**A table of electronic permittivity and formation energy for crystals that contain rubidium**

The table below lists the electronic permittivity and formation energy of 7 crystals that contain rubidium. All values were calculated with PBEsol using VASP 6.6.1.

```
crystal	electronic relative permittivity	formation energy (eV/atom)
CsRbBr2 (P-3m1)	2.6	-1.85
Rb2PtCl4 (P4/mmm)	2.7	-1.39
RbNaLi2O2 (Pmn2_1)	3.1	-1.43
RbNaTiO3 (C2/c)	3.4	-2.52
RbZnBr3 (P6_3/mmc)	3.6	-1.34
Rb4SnS4 (P-43m)	3.7	-0.97
RbInBr4 (P2_1/c)	3.8	-1.26
```

There is a tendency in the table for the electronic permittivity to be higher where the formation energy is higher. We should not read too much into this tendency. For Rb2PtCl4 the formation energy is -1.39 eV/atom and for RbNaTiO3 it is -2.52 eV/atom, so Rb2PtCl4 has the higher formation energy. Its electronic permittivity, however, is lower, at 2.7 against 3.4. The formation energy of Rb4SnS4, -0.97 eV/atom, is the highest in the table, while that of RbNaTiO3, -2.52 eV/atom, is the lowest.